This table gathers calculated values of change in volume per atom and distance to the site's neighbours for 11 point defects in crystals that contain germanium. The calculations used PET-OMat-S and were run in UPET 0.3.1.

| crystal | crystal structure | defect | change in volume (%) | mean distance to neighbours (Å) |
|---|---|---|---|---|
| Si5GeN8 | Cc | B-doped, cell of 28 atoms | -2.5 | 1.61 |
| NiPdGe | P4/nmm | 12.5% Fe | -1.0 | 2.83 |
| Hf2GeO6 | C222 | 4.17% N | -0.5 | 2.01 |
| SiGe2 | Pmn2_1 | Sb-doped, cell of 24 atoms | 2.3 | 2.65 |
| CdCu2GeTe4 | I-42m | Ga-doped, cell of 40 atoms | -0.4 | 2.73 |
| Fe3Ge | Cu3Au type | 12.5% Si | -0.6 | 2.54 |
| Si4GeC3 | P-43m | Sn-doped, cell of 32 atoms | 2.6 | 2.27 |
| CdAg2GeTe2Se2 | C2 | Mg-doped, cell of 32 atoms | 0.5 | 2.72 |
| SiGe | Cm | Bi-doped, cell of 36 atoms | 2.1 | 2.69 |
| HfNbSiGeO8 | I-4m2 | 12.5% N | -0.8 | 1.71 |
| Si15Ge | Amm2 | In-doped, cell of 32 atoms | 2.1 | 2.53 |

Among these crystals, NiPdGe with 12.5% Fe has the largest distance to the site's neighbours (2.83 Å) and B-doped Si5GeN8 the smallest (1.61 Å). In this table, the distance to the site's neighbours and the change in volume per atom show no clear relation. Fe3Ge with 12.5% Si and In-doped Si15Ge are close in distance to the site's neighbours (2.54 Å, 2.53 Å) yet far apart in change in volume per atom (-0.6 %, 2.1 %).